**Calculated maximum atomic spin moment and maximum gap near the Fermi level of point defects in crystals that contain sodium**

The table lists maximum atomic spin moment and maximum gap near the Fermi level for 10 point defects in crystals that contain sodium, all calculated with PBE in SIESTA 5.4.2. The crystal structures were relaxed beforehand with another method, r2SCAN.

| crystal | crystal structure | defect | max. spin moment of an atom (μB) | max. gap near the Fermi level (eV) |
|---|---|---|---|---|
| BaNa2S2 | P-3m1 | As-doped, cell of 30 atoms | 0.6 | 2.2 |
| NaNO3 | R-3c | Ge-doped, cell of 30 atoms | 0.2 | 3.0 |
| NaLiNb2O6 | R3 | N-doped, cell of 40 atoms | 0.8 | 1.6 |
| Na6BrClO2 | Fm-3m | S-doped, cell of 40 atoms | 0.2 | 2.3 |
| Na2LiRh3O6 | C2/m | Na vacancy, cell of 35 atoms | 0.1 | 1.2 |
| NaCrSe2 | R-3m | Ca-doped, cell of 28 atoms | 3.2 | 0.7 |
| NaH | rock salt | Sn-doped, cell of 32 atoms | 0.3 | 1.9 |
| Na2SeO4 | Fddd | Se vacancy, cell of 27 atoms | 1.5 | 2.0 |
| NaS | P6_3/mmc | S-on-Na antisite (site 2 of 2), cell of 32 atoms | 0.3 | 0.9 |
| Rb2NaYF6 | Fm-3m | Zr-doped, cell of 40 atoms | 0.7 | 6.7 |

At the top of the range, Zr-doped Rb2NaYF6 reaches a maximum gap near the Fermi level of 6.7 eV. At the bottom stands Ca-doped NaCrSe2 with 0.7 eV. Comparing the maximum atomic spin moment with the maximum gap near the Fermi level row by row gives no clear pattern.